Single layers compared by work function and mean nearest-neighbour distance

The following table gives calculated values of work function and mean nearest-neighbour distance for 9 single layers. All values were obtained with revPBE in GPAW.

```
crystal   work function (eV)  mean nearest-neighbour distance (Å)
ReTe2                  3.807                               2.7109
PtWTe4                 4.086                               2.7466
NiO                    4.753                               1.9313
TiTe2                  4.773                               2.7954
NbTe2                  4.941                               2.8246
Ga2Te2Se               5.102                               2.7644
ZrSnTe4                5.234                               2.9389
NbSe2                  5.447                               2.6245
NbO2                   6.911                               2.0865
```

In these data, knowledge of the mean nearest-neighbour distance gives little indication of the work function. The mean work function is 5.766 eV among the 3 crystals that contain niobium and 4.626 eV among those that do not. NbO2 stands at the upper end of the range, with a work function of 6.911 eV, and ReTe2 at the lower end, with 3.807 eV.